# Calculated net spin moment per atom and mean nearest-neighbour distance for crystals that contain tantalum

For 9 crystals that contain tantalum, the net spin moment per atom and mean nearest-neighbour distance were calculated with PBEsol in VASP 6.6.1 and collected in the table below.

```
crystal        structure  net moment per atom (μB)  mean nearest-neighbour distance (Å)
Sc2TaNbFe2Ru2       Pma2                      0.03                                2.646
TiTaCoRu            P4mm                      0.33                                2.606
TaNbFe6           P4/mmm                      0.70                                2.561
TaCrSe4             Cmmm                      0.46                                2.469
Ta5NbFe2S12         P321                      0.06                                2.324
TaV2C3             P-62c                      0.24                                2.138
Ta2VN3              Immm                      0.14                                2.123
Ta2FeO6         P4_2/mnm                      0.44                                1.992
Ta2NbVO8              Pm                      0.22                                1.964
```

The net spin moment per atom ranged from 0.03 μB for Sc2TaNbFe2Ru2 to 0.70 μB for TaNbFe6. The net spin moment per atom of a crystal here gave no useful indication of its mean nearest-neighbour distance.